## Change in volume per atom, gap between filled and empty levels and maximum atomic spin moment for point defects in crystals that contain lutetium

We calculated change in volume per atom, gap between filled and empty levels and maximum atomic spin moment for 12 point defects in crystals that contain lutetium. The method was r2SCAN. The program was the unnamed code. The results are listed below.

| crystal | crystal structure | defect | change in volume (%) | gap between filled and empty levels (eV) | max. spin moment of an atom (μB) |
|---|---|---|---|---|---|
| La2Lu2Y2O9 | P3m1 | N-doped, cell of 45 atoms | 0.155 | 0.00 | 0.556 |
| Lu3GaO6 | R-3 | Pb-doped, cell of 40 atoms | 3.889 | 0.36 | 0.160 |
| LuScAl2O6 | P-3m1 | N-doped, cell of 30 atoms | 0.742 | 0.00 | 0.486 |
| LuScSi2O7 | C2 | N-doped, cell of 33 atoms | 0.887 | 2.06 | 0.534 |
| Lu2TaNbO8 | P2 | N-doped, cell of 24 atoms | 0.647 | 1.25 | 0.535 |
| LuVO4 | I4_1/amd | 4.17% P | 3.248 | 0.70 | 0.362 |
| LuAlGa2O6 | R3 | Mg-doped, cell of 40 atoms | 1.795 | 0.00 | 0.083 |
| LuYTa2O8 | C2 | 6.25% N | 0.732 | 1.24 | 0.583 |
| SrLu2O4 | Cmcm | In-doped, cell of 28 atoms | 0.145 | 0.46 | 0.190 |
| Lu4S5O | C2 | 20% As | 2.649 | 0.40 | 0.399 |
| LuAsO4 | I4_1/amd | Mo-doped, cell of 48 atoms | 1.130 | 0.46 | 0.422 |
| LuGaO3 | P6_3cm | Ti-doped, cell of 30 atoms | -2.069 | 0.00 | 0.694 |

The maximum atomic spin moment ranges from 0.083 μB for Mg-doped LuAlGa2O6 to 0.694 μB for Ti-doped LuGaO3. Where the change in volume per atom is larger, the maximum atomic spin moment is usually smaller. N-doped LuScSi2O7 and In-doped SrLu2O4 are one exception to this. The change in volume per atom of N-doped LuScSi2O7 is larger (0.887 % against 0.145 %). Its maximum atomic spin moment is larger (0.534 μB against 0.190 μB).